Density and lattice parameter a in a set of crystals of space group Fd-3m that contain oxygen

Below are the density and lattice parameter a of 12 crystals of space group Fd-3m that contain oxygen. We calculated them with PBEsol, using CP2K. Mean atomic mass comes from the chemical formula alone. No calculation was needed for it.

| crystal | mean atomic mass (u) | density (g/cm³) | a (Å) |
|---|---|---|---|
| Ca2Ta2O7 | 50.4 | 6.550 | 10.40 |
| TiO2 | 26.6 | 1.826 | 8.35 |
| Os2Bi2O7 | 82.8 | 10.774 | 10.39 |
| AgSbO3 | 55.5 | 6.452 | 10.46 |
| AgNbO3 | 49.8 | 5.841 | 10.42 |
| Y2Ti2O7 | 35.0 | 5.027 | 10.06 |
| TaAgO3 | 67.4 | 8.036 | 10.37 |
| Ta2Sn2O7 | 64.7 | 7.877 | 10.63 |
| AgPO3 | 37.4 | 6.303 | 9.24 |
| CsGaO2 | 58.7 | 5.150 | 8.46 |
| SnO2 | 50.2 | 2.821 | 8.92 |
| VAgO3 | 41.4 | 5.726 | 9.86 |

The lattice parameter a ranges from 8.35 Å for TiO2 to 10.63 Å for Ta2Sn2O7. Compare the density with the lattice parameter a. In most cases the crystal whose density is higher also has the larger lattice parameter a. Os2Bi2O7 and AgSbO3 break the pattern. With 10.774 g/cm³ against 6.452 g/cm³, Os2Bi2O7 has the higher density. Its lattice parameter a of 10.39 Å is smaller than the 10.46 Å of AgSbO3. TaAgO3 and AgNbO3 also break the pattern. TaAgO3 has the higher density, at 8.036 g/cm³ against 5.841 g/cm³. Yet its lattice parameter a is smaller: 10.37 Å against 10.42 Å. For the 3 crystals that contain tantalum, the lattice parameter a averages 10.47 Å. For all the others it averages 9.57 Å.